Calculated elastic constant C11 and shear modulus of crystals with the fluorite structure

Using PET-MAD-S 1.6 as implemented in UPET, we computed the elastic constant C11 and shear modulus of 18 crystals with the fluorite structure. The table below summarizes these values.

```
crystal,C11 (GPa),shear modulus (GPa)
PtSn2,122,22.62
CaF2,149,33.04
TiO2,635,92.11
SnF2,116,21.64
ZrO2,569,132.75
SnH2,65,11.34
SrCl2,75,14.91
AuGe2,129,15.63
NiSi2,262,85.67
CaH2,85,30.54
PtPb2,112,23.73
YH2,116,47.21
CoSi2,220,62.19
HfO2,581,117.12
BaCl2,53,12.47
PbF2,110,25.21
LaH2,84,36.15
BaF2,95,28.36
```

The elastic constant C11 ranges from 53 GPa for BaCl2 up to 635 GPa for TiO2. As a rule, though not without exceptions, a higher elastic constant C11 goes along with a higher shear modulus in this set. The trend does not hold for AuGe2 and LaH2. Although the elastic constant C11 of AuGe2, 129 GPa, is higher than that of LaH2, 84 GPa, its shear modulus is lower, at 15.63 GPa against 36.15 GPa. Going down the group in the series TiO2 635 GPa, ZrO2 569 GPa, HfO2 581 GPa, the elastic constant C11 rises at some steps and falls at others. For the 3 crystals that contain oxygen, the mean elastic constant C11 comes to 595 GPa, against 120 GPa for all others.